For 9 films with (110) faces that contain ruthenium, the work function and density of states near the Fermi level were calculated with PBEsol, using SIESTA 5.4.2, and are collected in the table below. The geometry of each crystal was taken from a previous relaxation with PBE.

<table>
<tr><th>crystal</th><th>crystal structure</th><th>film</th><th>work function (eV)</th><th>DOS within 0.2 eV of the Fermi level (states/eV per atom)</th></tr>
<tr><td>Al2CoPtRu2(110)</td><td>P4mm</td><td>8.2 Å</td><td>4.75</td><td>1.0</td></tr>
<tr><td>Al5NiPt2Ru2(110)</td><td>P4mm</td><td>4.4 Å</td><td>4.73</td><td>0.8</td></tr>
<tr><td>Fe2NiRu(110)</td><td>P4/mmm</td><td>4.2 Å</td><td>4.55</td><td>1.4</td></tr>
<tr><td>NbAlRu2(110)</td><td>P4/mmm</td><td>8.8 Å</td><td>4.45</td><td>0.6</td></tr>
<tr><td>TiRu(110)</td><td>CsCl type</td><td>6.5 Å</td><td>4.33</td><td>0.8</td></tr>
<tr><td>ZnRuB4(110)</td><td>Pmm2</td><td>9.8 Å</td><td>4.22</td><td>0.3</td></tr>
<tr><td>TiNbRu2(110)</td><td>P4/mmm</td><td>4.4 Å</td><td>4.10</td><td>0.9</td></tr>
<tr><td>Hf2NiRu(110)</td><td>P4/mmm</td><td>6.8 Å</td><td>3.87</td><td>0.8</td></tr>
<tr><td>ScRu(110)</td><td>CsCl type</td><td>4.5 Å</td><td>3.62</td><td>1.7</td></tr>
</table>

No clear connection between the density of states near the Fermi level and the work function can be read from this table.